Table of surface energy and mean nearest-neighbour distance for films that contain zirconium

The following table gives the surface energy and mean nearest-neighbour distance for 13 films that contain zirconium. The values are results of PET-OMat-S calculations run in UPET 0.3.1.

```
crystal        crystal structure    film  surface energy (J/m²)  mean nearest-neighbour distance (Å)
ZrWTe8(100)                 P422  13.2 Å                   0.06                               2.8715
ZrInCuBi(100)             P4/nmm   4.2 Å                   0.56                               2.7241
ZrTi2N2O(110)               I4mm   8.7 Å                   0.93                               2.1082
Zr5HfN6(100)                C2/m   6.9 Å                   1.17                               2.2458
Zr2AlN3(001)              I4/mmm  20.0 Å                   1.19                               2.0946
ZrTi5N6(100)                C2/m   6.5 Å                   1.30                               2.1130
Zr2Si3Ge(100)                 C2   4.5 Å                   1.39                               2.5417
ZrMoN2(11-20)              P-6m2   5.9 Å                   1.80                               2.0853
ZrTaSi4(110)                F222   8.5 Å                   2.07                               2.5445
ZrHfN(100)                Pmn2_1   6.6 Å                   2.09                               2.1308
ZrRuSi2(010)              Pmc2_1  14.1 Å                   2.13                               2.5018
ZrN(110)               rock salt   8.0 Å                   2.27                               2.1883
Zr2WSi2(100)              P4/mbm   6.7 Å                   2.38                               2.5760
```

Among the entries, ZrWTe8(100) has the largest mean nearest-neighbour distance, at 2.8715 Å, and ZrMoN2(11-20) has the smallest mean nearest-neighbour distance, at 2.0853 Å. Knowledge of the mean nearest-neighbour distance of a crystal in this table gives little indication of its surface energy. Although the mean nearest-neighbour distance of ZrTi2N2O(110) (2.1082 Å) is close to that of ZrHfN(100) (2.1308 Å), the two differ clearly in surface energy, with 0.93 J/m² against 2.09 J/m².